The table below lists 19 point defects in crystals that contain silicon with their distance to the site's neighbours and change in volume per atom. All of these values come from PET-OMat-S calculations run in UPET 0.3.1.

```
crystal,crystal structure,defect,mean distance to neighbours (Å),change in volume (%)
WSiC2,P6_3mc,"B-doped, cell of 32 atoms",2.102,0.723
Si2GeC,P3m1,6.25% Ga,2.148,1.106
FeNiSi4,R-3m,"Co-doped, cell of 24 atoms",2.320,-0.284
NiSi2,fluorite,"As-doped, cell of 24 atoms",2.419,2.006
ZrVCoSi2,I-4m2,25% Ge,2.426,1.772
Be2SiGeP4,I-4,"Sb-doped, cell of 32 atoms",2.448,2.540
NiSi,P2_13,25% Ga,2.464,2.385
CoSi,CsCl type,12.5% Pt,2.536,4.579
NbPt4MoSi6,Pm,"Zn-doped, cell of 24 atoms",2.569,-0.134
Si3Ge,P-3m1,"Sb-doped, cell of 32 atoms",2.582,1.541
ZrTi3Si4,Cmc2_1,"Ni-doped, cell of 32 atoms",2.583,-0.158
NiRuSi2,P2_1,12.5% Fe,2.599,-1.171
LaRu3Si2,P6/mmm,16.7% Sb,2.677,2.815
TiNiSi2,P4/mmm,25% Pd,2.715,3.061
Si3Ge3Sn2,P3m1,"Bi-doped, cell of 32 atoms",2.717,1.130
SrNbRu2Si2,P4mm,25% Bi,2.821,4.918
SiSn2Pb,Pmm2,12.5% In,2.869,-0.373
HfTaSi,Amm2,12.5% Y,2.977,1.574
Ba2SiTe4,P2_1/m,"La-doped, cell of 28 atoms",3.363,-1.715
```

The change in volume per atom is largest for SrNbRu2Si2 with 25% Bi (4.918 %) and smallest for La-doped Ba2SiTe4 (-1.715 %). Knowing the change in volume per atom of a crystal here doesn't let you guess its distance to the site's neighbours. There is no clear pattern between them.